The table lists the shear modulus and Debye temperature of 8 crystals that contain sulfur, as calculated with PET-OMat-S in UPET 0.3.1.

| crystal | shear modulus (GPa) | elastic Debye temperature (K) |
|---|---|---|
| MnS (rock salt) | 51.3 | 436 |
| Nb2Mo2SeS5 (Pm) | 52.2 | 381 |
| MnPbS2 (C2/m) | 27.1 | 249 |
| Li2In2SeS3 (C2) | 16.4 | 246 |
| Mg2Cd3SeS4 (R3m) | 17.7 | 244 |
| Y3Au3Se4S2 (R3) | 12.8 | 158 |
| Hg5Se3S2 (I-4m2) | 15.1 | 155 |
| Sn6Pb2Te2Se5S (Pm) | 10.3 | 137 |

As a general tendency, the Debye temperature is higher where the shear modulus is higher. The tendency does not hold for every pair. For Nb2Mo2SeS5, the shear modulus is higher than for MnS (52.2 GPa and 51.3 GPa), but the Debye temperature is lower (381 K and 436 K). The shear modulus is highest for Nb2Mo2SeS5, at 52.2 GPa, and lowest for Sn6Pb2Te2Se5S, at 10.3 GPa.